# Crystals that contain germanium: minimum direct gaps

For 12 crystals that contain germanium, the table gives the minimum direct gaps as calculated with LAK in VASP. PBEsol supplies the relaxed structures on which these calculations rest. The mean atomic mass does not come from the calculations. It follows from the formula.

\begin{tabular}{lrrr}
\hline
crystal & structure & minimum direct gap (eV) & mean atomic mass (u) \\
\hline
Si5Ge6Sn & C2 & 1.108 & 58 \\
HgGeSe2 & Pmn2\_1 & 0.844 & 108 \\
BaGe2PbO6 & P4/mmm & 0.498 & 59 \\
Si5GeN8 & I-4 & 4.859 & 23 \\
Si6GeSnO16 & C2 & 4.644 & 26 \\
Si2GeN4 & Imma & 2.946 & 26 \\
Si4Ge & R3m & 1.966 & 37 \\
GeSn3O8 & Cmmm & 1.941 & 46 \\
Sc4GeO8 & C2/m & 4.415 & 29 \\
Li4MgGeO4 & C2/m & 1.761 & 19 \\
HfSi5Ge5C & Cm & 0.930 & 58 \\
Ca2GeO4 & P2\_1/c & 4.718 & 31 \\
\hline
\end{tabular}

The mean atomic mass and the minimum direct gap mostly move in opposite directions in this table. The tendency fails for Ca2GeO4 against Li4MgGeO4: the mean atomic mass of Ca2GeO4 is higher (31 u versus 19 u), and still its minimum direct gap is larger (4.718 eV versus 1.761 eV). The minimum direct gap is largest for Si5GeN8 and smallest for BaGe2PbO6: 4.859 eV against 0.498 eV.